Here we have 6 crystals with the rock-salt structure, and the table gives their lattice parameter a, Young's modulus and longitudinal speed of sound as we calculate them with WC in GPAW 26.7.0.

| crystal | a (Å) | Young's modulus (GPa) | longitudinal speed of sound (km/s) |
|---|---|---|---|
| BaSe | 6.57 | 58 | 3.7 |
| BaS | 6.35 | 67 | 4.3 |
| PbS | 5.90 | 84 | 3.7 |
| BaO | 5.52 | 103 | 4.7 |
| AlP | 5.04 | 130 | 7.6 |
| CdO | 4.69 | 132 | 5.1 |

When the longitudinal speed of sound goes up, the Young's modulus mostly goes up with it. Compare BaS with PbS. With 4.3 km/s against 3.7 km/s, BaS has the higher longitudinal speed of sound, yet its Young's modulus of 67 GPa comes out lower than the 84 GPa we find for PbS. BaO 4.7 km/s, BaS 4.3 km/s, BaSe 3.7 km/s: we swap one element for the next one down its group, and the longitudinal speed of sound goes down at every step.